Crystals that contain lead: mean nearest-neighbour distance, density of states near the Fermi level and density

This table records the mean nearest-neighbour distance, density of states near the Fermi level and density calculated for 15 crystals that contain lead. The unnamed code was used with r2SCAN throughout. The mean atomic mass in the table was not a result of the calculations but followed from the formula.

```
crystal       structure  mean nearest-neighbour distance (Å)  mean atomic mass (u)  DOS within 0.2 eV of the Fermi level (states/eV per atom)  density (g/cm³)
LiPbN          P4_2/mmc                                2.136                    76                                                      0.201             7.48
Ba2PbBiO6          C2/m                                2.285                    79                                                      0.093             8.07
GePb2C           Pmn2_1                                2.408                   125                                                      0.130             8.39
SiGe4Sn2Pb           Pm                                2.552                    95                                                      0.056             5.76
Si2SnPb5           P3m1                                2.722                   151                                                      0.186             7.20
Pb4Bi2O          I4/mmm                                2.776                   180                                                      0.190            10.17
GeSnPb2           P-6m2                                2.781                   151                                                      0.390             7.22
GeSn3Pb4             Cm                                2.812                   157                                                      0.149             7.08
Mg2ZnPb2           P2/c                                2.826                   106                                                      0.407             6.84
CdAg5Pb2           Pmm2                                2.937                   133                                                      0.262            10.61
Mg2Pb2Te3Se        Pmmm                                3.047                   116                                                      0.024             6.47
LaInPb           I4_1md                                3.064                   154                                                      0.560             7.99
La4InSnPb4         P4/m                                3.165                   162                                                      0.517             8.38
YPb3         Cu3Au type                                3.437                   178                                                      0.558            10.28
Pb3Sb              Pmmm                                3.491                   186                                                      0.547            10.09
```

The density of states near the Fermi level tended to follow the mean nearest-neighbour distance. Crystals whose mean nearest-neighbour distance was larger generally showed a higher density of states near the Fermi level. One counterexample was Mg2Pb2Te3Se, whose mean nearest-neighbour distance of 3.047 Å was larger than that of LiPbN, at 2.136 Å. Its density of states near the Fermi level, 0.024 states/eV per atom, was nevertheless lower than the 0.201 states/eV per atom found for LiPbN.

These calculations did not establish that all of the crystals can be made. Some of them have been described only on paper.